Density and band gap of crystals of space group R-3 that contain oxygen

Here we look at 10 crystals of space group R-3 that contain oxygen. For each one, PBEsol calculations in VASP gave the density and band gap shown in the table.

```
crystal    density (g/cm³)  band gap (eV)
AlNiO3               5.061           0.00
TiCu2WO6             7.300           0.15
Na2BiPO6             5.922           0.64
LiMnPO4              3.155           1.53
SnPbBi2O6            8.589           1.59
LaZn2SbO6            6.004           2.69
Y2SnPbO6             6.523           3.19
La2TeO6              6.509           3.65
Ba2LaSbO6            6.546           4.08
LaScB2O6             4.284           4.74
```

In this table, band gap and density show no clear relation. SnPbBi2O6 has the highest density, 8.589 g/cm³, and LiMnPO4 the lowest, 3.155 g/cm³.

With PBEsol, calculated band gaps tend to come out smaller than measured ones.